For 6 crystals of space group P4/mmm, the mean nearest-neighbour distance and band gap were calculated with PBE+SOC using SIESTA, and the results are collected in the table below.

```
crystal,mean nearest-neighbour distance (Å),band gap (eV)
K2ICl,3.42,4.1
RbKCl2,3.37,4.9
CsRbH2,3.13,2.2
RbKH2,2.95,2.8
RbNaH2,2.80,2.1
RbLiH2,2.71,1.9
```

- Sorting the table by mean nearest-neighbour distance shows the band gap generally increasing as well, with some exceptions.
- Compare K2ICl with RbKCl2: the former has the larger mean nearest-neighbour distance, at 3.42 Å against 3.37 Å, but its band gap of 4.1 eV is smaller than the 4.9 eV of RbKCl2.
- In the series RbLiH2 2.71 Å, RbNaH2 2.80 Å, RbKH2 2.95 Å, where only one element changes down a group, the mean nearest-neighbour distance rises at every step.
- Of the crystals listed, K2ICl has the largest mean nearest-neighbour distance (3.42 Å) and RbLiH2 the smallest (2.71 Å).